For 11 point defects in crystals that contain zirconium, the table gives the change in volume per atom and distance to the site's neighbours as calculated with PET-OMAD-S in UPET.

| crystal | crystal structure | defect | change in volume (%) | mean distance to neighbours (Å) |
|---|---|---|---|---|
| ZrHfTiN3 | P3m1 | W-doped, cell of 24 atoms | −1.27 | 2.21 |
| ZrN | rock salt | 6.25% Li | −0.92 | 2.27 |
| ZrSi2 | Cmcm | 5% Ge | 0.42 | 2.73 |
| ZrV2 | cubic Laves | 6.25% Ta | 1.54 | 2.65 |
| ZrTiN2 | P-6m2 | 11.1% Ta | −0.72 | 2.18 |
| ZrB2 | P6/mmm | W-doped, cell of 24 atoms | −2.35 | 2.48 |
| Zr2NiAs2 | P6_3/mmc | 8.33% Sc | −0.05 | 2.81 |
| ZrFePdSi2 | I-4m2 | Na-doped, cell of 25 atoms | 1.11 | 3.05 |
| ZrCo2 | cubic Laves | 25% Mo | 9.35 | 2.44 |
| ZrTiPb2O6 | P4mm | 16.7% N | 1.08 | 2.23 |
| MgZrSb2 | R-3m | S-doped, cell of 28 atoms | −2.44 | 2.71 |

Sorting by change in volume per atom does not bring the distance to the site's neighbours values into any clear order. Of all crystals in the table, ZrCo2 with 25% Mo has the largest change in volume per atom (9.35 %) and S-doped MgZrSb2 the smallest (−2.44 %).